Crystals of space group P-42m: elastic constant C13 and maximum zone-centre phonon frequency without LO shift

The data cover 15 crystals of space group P-42m. Their elastic constant C13 and maximum zone-centre phonon frequency without LO shift were computed in MACE at the MACE-MPA-0 level.

| crystal | C13 (GPa) | max. phonon at Γ, no LO shift (cm⁻¹) |
|---|---|---|
| AlGaB2N4 | 168.5 | 862 |
| AlIn6BN8 | 110.1 | 715 |
| ScIn6BN8 | 100.3 | 696 |
| ScAl2GaN4 | 140.6 | 692 |
| ZrHf2MoO8 | 77.2 | 684 |
| ZrHf2NbO8 | 143.7 | 682 |
| Hf2TiNbO8 | 134.1 | 676 |
| Sc2Ga5InN8 | 102.5 | 661 |
| CaBe6CdS8 | 55.0 | 557 |
| Si6SnC | 58.8 | 464 |
| Si14GeC | 57.5 | 452 |
| Au8SO3 | 71.5 | 444 |
| Si14GePb | 59.4 | 426 |
| AlGaIn2Sb4 | 37.7 | 281 |
| CaCdHg6S8 | 41.9 | 276 |

As a rule, a higher elastic constant C13 comes with a higher maximum zone-centre phonon frequency without LO shift. The trend is clear but not strict. ZrHf2NbO8 and AlIn6BN8 go against this tendency. ZrHf2NbO8 has the higher elastic constant C13 of the two (143.7 GPa against 110.1 GPa). Yet its maximum zone-centre phonon frequency without LO shift is lower (682 cm⁻¹ against 715 cm⁻¹). The elastic constant C13 ranges from 37.7 GPa for AlGaIn2Sb4 to 168.5 GPa for AlGaB2N4. Among the crystals, 5 contain nitrogen. Their mean elastic constant C13 is 124.4 GPa, against 73.7 GPa for the rest.